## Computed formation energy and Poisson's ratio, crystals that contain oxygen

The data set covers 8 crystals that contain oxygen. Their formation energy and Poisson's ratio are computed values, from r2SCAN+D3(BJ) calculations run in the unnamed code. Mean atomic mass depends only on the formula, so it is listed as given rather than computed.

| crystal | mean atomic mass (u) | formation energy (eV/atom) | Poisson's ratio |
|---|---|---|---|
| WMoO4 (Cm) | 57.3 | -2.0522 | 0.258 |
| Sr3LiSbO6 (R-3c) | 44.3 | -2.6833 | 0.271 |
| SiGeSn2O8 (P2/m) | 38.8 | -2.0650 | 0.279 |
| Sc2ZnO4 (spinel) | 31.3 | -3.2249 | 0.294 |
| Y2O3 (P-3m1) | 45.2 | -3.8847 | 0.341 |
| TiO2 (I4_1/amd) | 26.6 | -3.3425 | 0.359 |
| GaInCu2O4 (P-3m1) | 47.0 | -1.3680 | 0.364 |
| ScInCu2O4 (P-3m1) | 43.9 | -1.9644 | 0.366 |

There is no discernible trend connecting Poisson's ratio with mean atomic mass in this set. The highest Poisson's ratio in the table belongs to ScInCu2O4 (0.366), and the lowest to WMoO4 (0.258).